For 9 crystals of two elements, the Debye temperature and Young's modulus were calculated with AM05 using SIESTA, and the results are collected in the table.

| crystal | structure | elastic Debye temperature (K) | Young's modulus (GPa) |
|---|---|---|---|
| SrLa | R-3m | 147 | 27.3 |
| NaH | rock salt | 499 | 44.5 |
| GaAs | wurtzite | 330 | 104.3 |
| Mg2Si | antifluorite | 572 | 109.8 |
| AlNi | R-3m | 503 | 184.8 |
| ScN | rock salt | 904 | 393.9 |
| ZrC | rock salt | 714 | 417.4 |
| HfC | rock salt | 554 | 465.3 |
| VC | rock salt | 988 | 555.0 |

Across the table, the Young's modulus was generally higher for crystals whose Debye temperature was higher. Against this tendency, ScN had a higher Debye temperature than HfC (904 K against 554 K) but a Young's modulus that was lower (393.9 GPa against 465.3 GPa). We compared the 3 crystals that contain carbon with the rest: their mean Debye temperature was 752 K, compared with 492 K for the others.